### Point defects in crystals that contain nitrogen and their outward shift of the neighbours and maximum shift of a host atom

We consider here 14 point defects in crystals that contain nitrogen, whose outward shift of the neighbours and maximum shift of a host atom were computed with MACE-MPA-0+D3(BJ) in MACE and are listed in the table that follows.

| crystal | crystal structure | defect | mean outward shift of neighbours (Å) | max. shift of a host atom (Å) |
|---|---|---|---|---|
| Sc2GaN3 | P-3m1 | N vacancy (next to 3 Ga and 3 Sc), −0.5% biaxial strain in the (0001) plane, cell of 23 atoms | 0.04 | 0.041 |
| MgGeN2 | R-3m | N vacancy, cell of 27 atoms | -0.01 | 0.044 |
| Si5GeN8 | R-3m | Ge-on-Si antisite (6-fold site), cell of 28 atoms | 0.06 | 0.069 |
| Mg3ZnSi4N8 | P1 | N vacancy (site 4 of 8), cell of 31 atoms | -0.07 | 0.085 |
| ScInN2 | Pmn2_1 | In-on-Sc antisite, cell of 32 atoms | 0.08 | 0.106 |
| Mg4Si2GeSnN8 | P1 | Ge-on-Si antisite (site 1 of 2), cell of 32 atoms | 0.10 | 0.121 |
| Mg4HfN4 | P-43m | Hf-on-Mg antisite (site 1 of 2), cell of 36 atoms | -0.04 | 0.124 |
| Zr3Sn3N8 | R-3m | Zr vacancy (6-fold site), cell of 27 atoms | 0.17 | 0.195 |
| Zr2TiSnN4Cl4 | Fmm2 | Ti-on-Zr antisite, cell of 36 atoms | -0.06 | 0.214 |
| B4PN3 | P-43m | P-on-N antisite, cell of 64 atoms | 0.23 | 0.240 |
| Si2N2O | Cmc2_1 | O vacancy, cell of 29 atoms | -0.25 | 0.275 |
| AlIn3Sb3N | R3m | Al-on-Sb antisite, +1.2% biaxial strain in the (0001) plane, cell of 32 atoms | -0.13 | 0.347 |
| ZnAl6SiN8 | Pm | Zn-on-N antisite (site 5 of 6), cell of 32 atoms | 0.33 | 0.418 |
| Ga5As3N2 | Imm2 | Ga vacancy (next to 4 As), cell of 29 atoms | -0.33 | 0.546 |

At 0.546 Å, the maximum shift of a host atom of the Ga vacancy in Ga5As3N2 is the largest in the table, whereas that of the N vacancy in Sc2GaN3, at 0.041 Å, is the smallest. As far as these crystals are concerned, the outward shift of the neighbours and the maximum shift of a host atom seem to vary independently. Those crystals that contain germanium, 3 in number, average 0.078 Å in maximum shift of a host atom, whereas the rest average 0.236 Å.